**Elastic constant C12 and Young's modulus of crystals of space group R3**

Calculated with PET-MAD-S 1.6 in UPET 0.3.1: elastic constant C12 and Young's modulus for 15 crystals of space group R3.

```
crystal      C12 (GPa)  Young's modulus (GPa)
Ge7Te6Se         15.71                  55.37
K6NbVSe8         17.40                  14.01
Ag3SCl           38.17                  22.40
Mg3Zn3Se2S4      47.02                  63.37
Li2ZrWO6         53.02                 190.16
Pt4Bi7Sb         67.88                  93.84
Zr3Ge3N8         68.98                 179.36
ScAlGa2S6        74.28                  93.91
Na2VBiO6         92.09                  95.43
Si3Pb3N8         92.73                 125.63
Al3Pd4Sn         96.94                 145.42
Zr3Si3N8        107.78                 219.16
Ta3V3GaGe       120.64                 180.51
GaIn2BiO6       144.59                 162.59
HfCd2GeO6       157.34                 148.32
```

Of all entries, HfCd2GeO6 has the highest elastic constant C12, 157.34 GPa, and Ge7Te6Se the lowest elastic constant C12, 15.71 GPa. On the whole, elastic constant C12 follows Young's modulus: the higher the Young's modulus, the higher the elastic constant C12, with exceptions. Li2ZrWO6 and Si3Pb3N8 go against this: Li2ZrWO6 has the higher Young's modulus (190.16 GPa against 125.63 GPa) but the lower elastic constant C12 (53.02 GPa against 92.73 GPa). Elastic constant C12 averages 26.71 GPa over the 3 crystals that contain selenium and 92.87 GPa over the remaining ones.